**Calculated density, lattice parameter a, minimum optical phonon frequency and maximum zone-centre phonon frequency without LO shift of crystals of space group Fm-3m that contain oxygen**

We calculated the density, lattice parameter a, minimum optical phonon frequency and maximum zone-centre phonon frequency without LO shift of 7 crystals of space group Fm-3m that contain oxygen using MACE-MPA-0 as implemented in MACE. The table below collects the values.

\begin{tabular}{lrrrr}
\hline
crystal & density (g/cm³) & a (Å) & min. optical phonon at Γ (cm⁻¹) & max. phonon at Γ, no LO shift (cm⁻¹) \\
\hline
Na2NbVO6 & 4.0 & 7.792 & -228.71 & 889.65 \\
TaMn2AlO6 & 6.0 & 7.704 & -282.18 & 882.38 \\
TaAlGe2O6 & 6.4 & 7.744 & -234.39 & 863.19 \\
Ba2SiGeO6 & 6.5 & 7.828 & -200.46 & 611.30 \\
Pr2ZrCoO6 & 6.7 & 8.048 & -265.14 & 660.69 \\
ZrHfSn2O6 & 6.9 & 8.329 & -213.48 & 817.20 \\
La2AlBiO6 & 7.3 & 8.232 & -264.47 & 750.44 \\
\hline
\end{tabular}

At one end of the range was ZrHfSn2O6, with a lattice parameter a of 8.329 Å. At the other was TaMn2AlO6, with 7.704 Å. Broadly, the crystals with the higher densities were also those with the larger lattice parameters a. A counterexample came from TaMn2AlO6 and Na2NbVO6: with 6.0 g/cm³ the density of TaMn2AlO6 was higher than the 4.0 g/cm³ of Na2NbVO6, but its lattice parameter a of 7.704 Å was smaller than 7.792 Å. In the table of phonon frequencies, a negative value stood for an imaginary frequency, which meant that the structure was not stable in this form.